This table gives the electron affinity, ionisation energy and band gap for 9 films that contain sodium. The values come from calculations with HSE06, done in VASP. Before these calculations, the structures were relaxed with PBEsol.

\begin{tabular}{lrrrrr}
\hline
crystal & crystal structure & film & electron affinity (eV) & ionisation energy (eV) & band gap (eV) \\
\hline
Na3Bi(110) & Fm-3m & 5.4 Å & 2.8 & 3.132 & 0.375 \\
Na3Sb(0001) & P6\_3/mmc & 9.5 Å & 2.0 & 3.185 & 1.158 \\
NaHO(010) & P2\_1/m & 10.1 Å & 1.3 & 5.293 & 3.974 \\
KNaI2(11-20) & R-3m & 9.4 Å & 1.8 & 6.242 & 4.422 \\
NaI(110) & rock salt & 11.3 Å & 2.1 & 6.250 & 4.179 \\
NaBr(110) & rock salt & 4.2 Å & 2.0 & 7.039 & 5.035 \\
Na3I2Br(11-20) & P-6m2 & 4.3 Å & 2.2 & 7.261 & 5.067 \\
KNa2Cl3(010) & Immm & 14.8 Å & 1.2 & 7.417 & 6.242 \\
NaAsF6(001) & Fm-3m & 12.1 Å & 4.0 & 11.525 & 7.540 \\
\hline
\end{tabular}

The band gap and the ionisation energy tend to rise together. Where the band gap is larger, the ionisation energy is mostly higher too. KNaI2(11-20) and NaI(110) go against this tendency. The band gap of KNaI2(11-20) is larger, 4.422 eV against 4.179 eV. Yet its ionisation energy is lower, 6.242 eV against 6.250 eV. Of all crystals in the table, NaAsF6(001) has the highest ionisation energy, at 11.525 eV. The lowest ionisation energy belongs to Na3Bi(110), at 3.132 eV.